### Calculated density of states near the Fermi level and work function for films with (100) faces

Below are 19 films with (100) faces. We calculated their density of states near the Fermi level and work function with PBEsol, using CP2K 2026.2. The structures used here come from an earlier relaxation with r2SCAN, which is another method.

| crystal | crystal structure | film | DOS within 0.2 eV of the Fermi level (states/eV per atom) | work function (eV) |
|---|---|---|---|---|
| NaAlGe(100) | P4/nmm | 8.3 Å | 0.122 | 3.4 |
| LaInO(100) | P4/nmm | 10.1 Å | 0.245 | 2.3 |
| BaPt4Si4(100) | I4/m | 16.9 Å | 0.320 | 4.4 |
| LuCoCuP2(100) | I-4m2 | 3.8 Å | 0.329 | 4.6 |
| PdPtSiGe(100) | Pmn2_1 | 7.2 Å | 0.385 | 4.7 |
| NiPdSiGe(100) | Pmn2_1 | 8.3 Å | 0.427 | 4.7 |
| SrAuSi3(100) | I4mm | 6.6 Å | 0.481 | 4.1 |
| NbO2(100) | C2/m | 6.1 Å | 0.506 | 2.8 |
| Al3Ni2Ru(100) | Cmmm | 6.1 Å | 0.624 | 4.9 |
| NiRuSiGe(100) | P2_1 | 4.6 Å | 0.655 | 4.6 |
| NbW2Mo3(100) | C2/m | 14.2 Å | 0.682 | 4.3 |
| Nb2Mo3(100) | C2/m | 12.9 Å | 0.684 | 3.8 |
| Y2Ni2Ge(100) | Immm | 8.2 Å | 0.741 | 3.6 |
| Al4CoNiRu2(100) | I4/mmm | 8.3 Å | 0.765 | 5.1 |
| TaWMoSi6(100) | Fmm2 | 6.8 Å | 0.785 | 4.5 |
| Ti2NiIrSi2(100) | Pmn2_1 | 7.4 Å | 0.820 | 4.6 |
| Hf2TaSi2(100) | P4/mbm | 6.8 Å | 0.881 | 4.1 |
| Zr2Sb(100) | I4/mmm | 6.1 Å | 1.332 | 3.7 |
| LaScGe(100) | I4/mmm | 6.5 Å | 1.569 | 3.1 |

The density of states near the Fermi level spans from 0.122 states/eV per atom for NaAlGe(100) to 1.569 states/eV per atom for LaScGe(100). We find no clear link between work function and density of states near the Fermi level in this data.